Calculated values: maximum gap near the Fermi level and maximum shift of a host atom of point defects in crystals that contain iodine

The table lists the maximum gap near the Fermi level and maximum shift of a host atom of 7 point defects in crystals that contain iodine, calculated with PBE+D3(BJ) in the unnamed plane-wave code.

| crystal | crystal structure | defect | max. gap near the Fermi level (eV) | max. shift of a host atom (Å) |
|---|---|---|---|---|
| CdPbI4 | R-3m | I vacancy (next to 3 Cd), cell of 23 atoms | 1.7 | 0.222 |
| BiSb2I2Br | Pmn2_1 | I interstitial, cell of 37 atoms | 0.4 | 2.447 |
| NbI2O | C2 | Nb vacancy, cell of 31 atoms | 0.4 | 0.465 |
| NaI | rock salt | I vacancy, cell of 31 atoms | 2.7 | 0.117 |
| Bi2I5Br | Cm | Br interstitial, cell of 25 atoms | 0.9 | 1.549 |
| Y2GeI2 | R-3m | Ge vacancy, cell of 34 atoms | 0.3 | 0.058 |
| Sb2SeSI2 | P2_1/m | Se-on-S antisite, cell of 24 atoms | 1.3 | 0.063 |

In these crystals, the maximum gap near the Fermi level and the maximum shift of a host atom do not appear to be related in any clear way. The maximum shift of a host atom is largest for the I interstitial in BiSb2I2Br, with 2.447 Å, and smallest for the Ge vacancy in Y2GeI2, with 0.058 Å.